Calculated lattice parameter a and band gap of crystals of space group I-42m that contain tellurium

Listed below are the calculated lattice parameter a and band gap of 10 crystals of space group I-42m that contain tellurium. The calculations were done with PBE in GPAW.

| crystal | a (Å) | band gap (eV) |
|---|---|---|
| ZnCdHg2Te4 | 6.5142 | 0.00 |
| Au2HgSiTe4 | 6.4163 | 0.00 |
| Ag2HgSiTe4 | 6.3951 | 0.00 |
| Cu2HgSiTe4 | 6.2149 | 0.00 |
| CdCu2SnTe4 | 6.3065 | 0.00 |
| MnAl2Te4 | 5.9735 | 0.75 |
| Mn2InCuTe4 | 6.2539 | 0.79 |
| Mn2InAgTe4 | 6.4028 | 0.94 |
| LiMn2InTe4 | 6.3644 | 1.12 |
| K2TiHgTe4 | 8.8382 | 1.13 |

The band gap does not follow the lattice parameter a in any obvious way here. The lattice parameter a hardly distinguishes CdCu2SnTe4 (6.3065 Å) from Mn2InCuTe4 (6.2539 Å), but the band gap does: 0.00 eV against 0.79 eV. Not all of these crystals are necessarily possible to make. Calculations like these cannot settle that, and some are known only on paper.